**Calculated density of states near the Fermi level, degree of spin polarisation near the Fermi level and maximum atomic spin moment for crystals of space group Fm-3m that contain iron**

Using SIESTA 5.4.2 at the PBE level, we calculated the density of states near the Fermi level, degree of spin polarisation near the Fermi level and maximum atomic spin moment of 10 crystals of space group Fm-3m that contain iron. The values are listed below. The crystal structures had been relaxed with PBEsol before these calculations were carried out. The mean atomic mass is not a result of the calculations. It follows directly from the chemical formula.

```json
[
  {"crystal": "GaFe3", "DOS within 0.2 eV of the Fermi level (states/eV per atom)": 0.86, "degree of spin polarisation (%)": 42.52, "max. spin moment of an atom (μB)": 2.37, "mean atomic mass (u)": 59.31},
  {"crystal": "AlFe3", "DOS within 0.2 eV of the Fermi level (states/eV per atom)": 0.82, "degree of spin polarisation (%)": 48.60, "max. spin moment of an atom (μB)": 2.32, "mean atomic mass (u)": 48.63},
  {"crystal": "Sr2FeSO6", "DOS within 0.2 eV of the Fermi level (states/eV per atom)": 0.43, "degree of spin polarisation (%)": 96.79, "max. spin moment of an atom (μB)": 3.46, "mean atomic mass (u)": 35.91},
  {"crystal": "Sr2FeWO6", "DOS within 0.2 eV of the Fermi level (states/eV per atom)": 0.19, "degree of spin polarisation (%)": 100.00, "max. spin moment of an atom (μB)": 3.71, "mean atomic mass (u)": 51.09},
  {"crystal": "MnFeNi6", "DOS within 0.2 eV of the Fermi level (states/eV per atom)": 0.71, "degree of spin polarisation (%)": 38.34, "max. spin moment of an atom (μB)": 3.23, "mean atomic mass (u)": 57.87},
  {"crystal": "Fe3Pd", "DOS within 0.2 eV of the Fermi level (states/eV per atom)": 0.92, "degree of spin polarisation (%)": 70.51, "max. spin moment of an atom (μB)": 2.86, "mean atomic mass (u)": 68.49},
  {"crystal": "Fe3Sn", "DOS within 0.2 eV of the Fermi level (states/eV per atom)": 0.82, "degree of spin polarisation (%)": 41.45, "max. spin moment of an atom (μB)": 2.55, "mean atomic mass (u)": 71.56},
  {"crystal": "Sr2FeSeO6", "DOS within 0.2 eV of the Fermi level (states/eV per atom)": 0.09, "degree of spin polarisation (%)": 47.29, "max. spin moment of an atom (μB)": 3.48, "mean atomic mass (u)": 40.61},
  {"crystal": "FeCoNi6", "DOS within 0.2 eV of the Fermi level (states/eV per atom)": 1.15, "degree of spin polarisation (%)": 76.34, "max. spin moment of an atom (μB)": 2.90, "mean atomic mass (u)": 58.37},
  {"crystal": "Ba2FeWO6", "DOS within 0.2 eV of the Fermi level (states/eV per atom)": 0.23, "degree of spin polarisation (%)": 100.00, "max. spin moment of an atom (μB)": 3.71, "mean atomic mass (u)": 61.03}
]
```

The mean maximum atomic spin moment is 3.59 μB among the 4 crystals that contain oxygen and 2.71 μB among the remainder. The maximum atomic spin moment and the density of states near the Fermi level broadly move in opposite directions. A crystal with a larger maximum atomic spin moment will usually have a lower density of states near the Fermi level, though not always. Compare FeCoNi6 with AlFe3: FeCoNi6 has the larger maximum atomic spin moment (2.90 μB against 2.32 μB) but the higher density of states near the Fermi level (1.15 states/eV per atom against 0.82 states/eV per atom).